For 6 point defects in crystals that contain tin, the defect formation energy, gap between filled and empty levels and outward shift of the neighbours were determined by calculation. The method was PBEsol and the code was the unnamed code.

<table>
<tr><th>crystal</th><th>crystal structure</th><th>defect</th><th>defect formation energy (eV)</th><th>gap between filled and empty levels (eV)</th><th>mean outward shift of neighbours (Å)</th></tr>
<tr><td>Sn3Te2S</td><td>P-3m1</td><td>Te-on-S antisite, cell of 24 atoms</td><td>0.53</td><td>0.00</td><td>0.1</td></tr>
<tr><td>SiGe3Sn2N8</td><td>R3m</td><td>Ge vacancy, cell of 27 atoms</td><td>7.17</td><td>0.00</td><td>0.1</td></tr>
<tr><td>Al4SnO8</td><td>C2/m</td><td>Al vacancy (4-fold site), cell of 38 atoms</td><td>12.33</td><td>0.06</td><td>0.1</td></tr>
<tr><td>Ge2SnN4</td><td>P2_1/m</td><td>Ge vacancy (site 1 of 2), cell of 27 atoms</td><td>9.22</td><td>0.00</td><td>0.1</td></tr>
<tr><td>Si3SnO8</td><td>Immm</td><td>O vacancy (site 2 of 3), cell of 47 atoms</td><td>6.36</td><td>2.41</td><td>0.1</td></tr>
<tr><td>Si2GeSnO8</td><td>P1</td><td>O vacancy (site 6 of 8), cell of 23 atoms</td><td>3.92</td><td>3.21</td><td>-0.3</td></tr>
</table>

Averaged over the 3 crystals that contain oxygen, the gap between filled and empty levels is 1.89 eV. For the other crystals the mean is 0.00 eV. A larger gap between filled and empty levels is, for the most part, accompanied by a smaller outward shift of the neighbours. The defects considered are neutral, with formation energies referenced to exchange of atoms with the elemental phases.